Crystals that contain oxygen: minimum direct gaps

Calculations with PBE in ABINIT 10.8.3 give the minimum direct gaps shown here. The set holds 12 crystals that contain oxygen. Unlike the other values, the mean atomic mass is not computed. It is read off the formula.

```
crystal            mean atomic mass (u)  minimum direct gap (eV)
In2CdO4 (spinel)                     58                    0.934
Sr2In2O5 (Ima2)                      54                    1.017
LaCuTeO (P4/nmm)                     87                    1.209
Li4SnS3O (Cmc2_1)                    29                    1.730
CdMoSnO6 (P312)                      47                    2.122
ScGaO3 (I4/mcm)                      33                    2.652
AlAgO2 (R-3m)                        42                    2.916
GaI3O9 (P6_3)                        46                    3.287
LiNbO3 (Cmcm)                        30                    3.407
Al3InO6 (R3)                         29                    3.604
YScAl2O6 (R32)                       28                    4.070
CO2 (P6_222)                         15                    6.244
```

Look at minimum direct gap and mean atomic mass side by side. A larger minimum direct gap usually comes with a lower mean atomic mass. Not every crystal fits. GaI3O9 has a larger minimum direct gap than Li4SnS3O (3.287 eV against 1.730 eV), but a higher mean atomic mass (46 u against 29 u). Of all the crystals here, CO2 has the largest minimum direct gap. Its value is 6.244 eV. The smallest minimum direct gap is that of In2CdO4, 0.934 eV.